# Crystals of space group Fm-3m: density, band gap and density of states near the Fermi level

Calculations with r2SCAN+SOC in the unnamed code provide the density, band gap and density of states near the Fermi level of the 8 crystals of space group Fm-3m shown in the table below. Unlike the other quantities, the mean atomic mass is not calculated but derived from the chemical formula.

| crystal | mean atomic mass (u) | density (g/cm³) | band gap (eV) | DOS within 0.2 eV of the Fermi level (states/eV per atom) |
|---|---|---|---|---|
| AuPt7 | 195 | 20.9 | 0.000 | 1.3 |
| AgPt7 | 184 | 19.8 | 0.000 | 1.2 |
| LiPt7 | 172 | 19.2 | 0.000 | 1.1 |
| TaNb3 | 115 | 10.6 | 0.000 | 1.4 |
| Cu3Pt | 96 | 12.8 | 0.000 | 0.3 |
| Nb3Ru | 95 | 9.5 | 0.000 | 0.6 |
| Ca6PbBiN2 | 68 | 4.9 | 0.000 | 0.4 |
| Ca6SiBiN2 | 51 | 3.7 | 0.000 | 0.5 |

Within this set, the highest density belongs to AuPt7 (20.9 g/cm³), while the lowest density is found for Ca6SiBiN2 (3.7 g/cm³). As a rule, though with some exceptions, the crystals with a higher mean atomic mass are also those with a higher density. TaNb3 departs from this trend. Its mean atomic mass is higher than that of Cu3Pt (115 u against 96 u), yet its density is lower (10.6 g/cm³ against 12.8 g/cm³). TaNb3 has the heavier atoms yet the lower density. This is explained by its volume per atom, 18.0 Å³ as opposed to 12.5 Å³ for Cu3Pt, since density is simply the mean atomic mass over the volume per atom. A mean density of 18.2 g/cm³ is found for the 4 crystals that contain platinum, as against 7.2 g/cm³ for the rest of the table.